The table lists the Debye temperature and elastic constant C44 of 13 crystals that contain tin, calculated with PET-MAD-S 1.6+D3(BJ) in UPET.

```json
[
  {"crystal": "Sn3N4", "structure": "Fd-3m", "elastic Debye temperature (K)": 524, "C44 (GPa)": 138.3},
  {"crystal": "SnC", "structure": "zinc blende", "elastic Debye temperature (K)": 465, "C44 (GPa)": 120.4},
  {"crystal": "Ba2TiSnO6", "structure": "P4/mmm", "elastic Debye temperature (K)": 568, "C44 (GPa)": 113.9},
  {"crystal": "HfSnO4", "structure": "P-42_1m", "elastic Debye temperature (K)": 517, "C44 (GPa)": 105.5},
  {"crystal": "Mg2Sn", "structure": "antifluorite", "elastic Debye temperature (K)": 341, "C44 (GPa)": 37.5},
  {"crystal": "TiSnO3", "structure": "P4mm", "elastic Debye temperature (K)": 374, "C44 (GPa)": 31.2},
  {"crystal": "Sn3N4", "structure": "P6_3/m", "elastic Debye temperature (K)": 298, "C44 (GPa)": 30.2},
  {"crystal": "GeSnTe4", "structure": "I-4", "elastic Debye temperature (K)": 147, "C44 (GPa)": 19.8},
  {"crystal": "MgSn2Br6", "structure": "P-31m", "elastic Debye temperature (K)": 176, "C44 (GPa)": 19.5},
  {"crystal": "Cs2SnF6", "structure": "Fm-3m", "elastic Debye temperature (K)": 244, "C44 (GPa)": 19.0},
  {"crystal": "CsSnCl3", "structure": "cubic perovskite", "elastic Debye temperature (K)": 178, "C44 (GPa)": 5.9},
  {"crystal": "CsSnBr3", "structure": "cubic perovskite", "elastic Debye temperature (K)": 151, "C44 (GPa)": 5.5},
  {"crystal": "CsSnI3", "structure": "cubic perovskite", "elastic Debye temperature (K)": 127, "C44 (GPa)": 5.1}
]
```

Where the Debye temperature is higher, the elastic constant C44 is mostly higher too. The tendency does not hold for CsSnCl3 and GeSnTe4: the Debye temperature of CsSnCl3 is higher (178 K against 147 K), but its elastic constant C44, 5.9 GPa, is lower than that of GeSnTe4, 19.8 GPa.